UPET calculations at the PET-OMAD-S level gave the bulk modulus and maximum zone-centre phonon frequency without LO shift of the 21 crystals that contain silicon listed here.

| crystal | bulk modulus (GPa) | max. phonon at Γ, no LO shift (cm⁻¹) |
|---|---|---|
| BaLaSi4 (P2/m) | 67 | 422 |
| W4Si3Ge5 (Imm2) | 196 | 354 |
| Si5Sn2 (R3m) | 68 | 465 |
| CaMgSi (P4/nmm) | 49 | 310 |
| VW3Si4 (Pmm2) | 204 | 444 |
| Ti3NbSi2Ge2 (Pmm2) | 142 | 412 |
| HfTi2WSi4 (Pm) | 165 | 439 |
| TiTa2VSi4 (Pmm2) | 173 | 433 |
| Si2PbN4 (Cc) | 191 | 995 |
| ReSi (P2_13) | 244 | 446 |
| TiSi3C4 (Amm2) | 194 | 802 |
| ZrSi2Ge2C (Cm) | 100 | 816 |
| Si3Sn (P-4m2) | 71 | 453 |
| TaMoSi2Ge2 (Cm) | 172 | 351 |
| ZrNbSi2 (Pmc2_1) | 155 | 419 |
| ZrTiSi2 (P-6m2) | 123 | 404 |
| Ti2SiGe (Pmmm) | 128 | 362 |
| TaSiBi (P4/nmm) | 121 | 344 |
| PdPt3Si2Ge2 (Pm) | 166 | 375 |
| SiSn3S8 (R-3m) | 46 | 401 |
| VWSi4 (P4/mmm) | 194 | 422 |

There is no evident relation between bulk modulus and maximum zone-centre phonon frequency without LO shift in these data.